For 7 crystals with the rock-salt structure, the table gives the density of states near the Fermi level, band gap and longitudinal speed of sound as calculated with LAK. The calculations were run in VASP. Unlike the other columns, the mean atomic mass was not calculated but taken from the formula.

| crystal | mean atomic mass (u) | DOS within 0.2 eV of the Fermi level (states/eV per atom) | band gap (eV) | longitudinal speed of sound (km/s) |
|---|---|---|---|---|
| TaN | 97.48 | 0.4 | 0.000 | 5.65 |
| TaC | 96.48 | 0.3 | 0.000 | 6.70 |
| HfN | 96.25 | 0.3 | 0.000 | 6.02 |
| HfC | 95.25 | 0.1 | 0.000 | 6.42 |
| ZrN | 52.62 | 0.3 | 0.000 | 8.02 |
| TiN | 30.94 | 0.4 | 0.000 | 10.01 |
| TiC | 29.94 | 0.1 | 0.000 | 10.46 |

Of all the crystals here, TiC has the highest longitudinal speed of sound (10.46 km/s), while TaN has the lowest (5.65 km/s). Looking down the columns, the crystals with the higher mean atomic mass usually have the lower longitudinal speed of sound. This does not hold for TaC and HfN. Although TaC has a higher mean atomic mass, 96.48 u against 96.25 u, its longitudinal speed of sound of 6.70 km/s is higher than the 6.02 km/s of HfN. In the series TiN 10.01 km/s, ZrN 8.02 km/s, HfN 6.02 km/s, only one element changes, moving down a group of the periodic table, and the longitudinal speed of sound falls at every step.